The values of volume per atom and density shown here for 13 crystals that contain scandium come from SevenNet-0 calculations carried out in SevenNet 0.13.0. The mean atomic mass is not a calculated result. It follows directly from the chemical formula.

```
crystal            volume per atom (Å³)  mean atomic mass (u)  density (g/cm³)
Y3ScCu4 (Im-3m)                   20.07                  70.7              5.9
ScZn2Ge (P4/mmm)                  16.93                  62.1              6.1
ScTaO4 (Cmc2_1)                   13.05                  48.3              6.1
ScTaO4 (C2/c)                     11.43                  48.3              7.0
ScGa2InN4 (P2/m)                  11.16                  44.4              6.6
ScAlAg2O4 (P-3m1)                 12.81                  44.0              5.7
YSc2InN4 (Pmm2)                   12.75                  43.7              5.7
KScSn2O6 (Pmm2)                   14.12                  41.7              4.9
YScGa6N8 (C2/m)                   10.77                  41.5              6.4
GdY3Sc4O12 (Pm)                   12.63                  39.8              5.2
Sc2Zr2O7 (Fd-3m)                  12.48                  34.9              4.6
Sc3Al2N5 (R-3m)                   10.26                  25.9              4.2
Li2ScVO4 (P2/m)                    9.95                  21.7              3.6
```

A higher mean atomic mass tends to go with a larger volume per atom, although not in every case. Comparing ScTaO4 (C2/c) and KScSn2O6 shows an exception. The mean atomic mass is higher for ScTaO4 (C2/c) (48.3 u) than for KScSn2O6 (41.7 u). The volume per atom, however, is smaller for ScTaO4 (C2/c) (11.43 Å³) than for KScSn2O6 (14.12 Å³). Another counter-example: although ScGa2InN4 has a higher mean atomic mass than GdY3Sc4O12 (44.4 u and 39.8 u respectively), its volume per atom is smaller, at 11.16 Å³ compared with 12.63 Å³. Averaged over the 4 entries that contain nitrogen, the volume per atom comes to 11.23 Å³, against 13.72 Å³ for the remaining crystals. The volume per atom is largest for Y3ScCu4 and smallest for Li2ScVO4, at 20.07 Å³ and 9.95 Å³ respectively.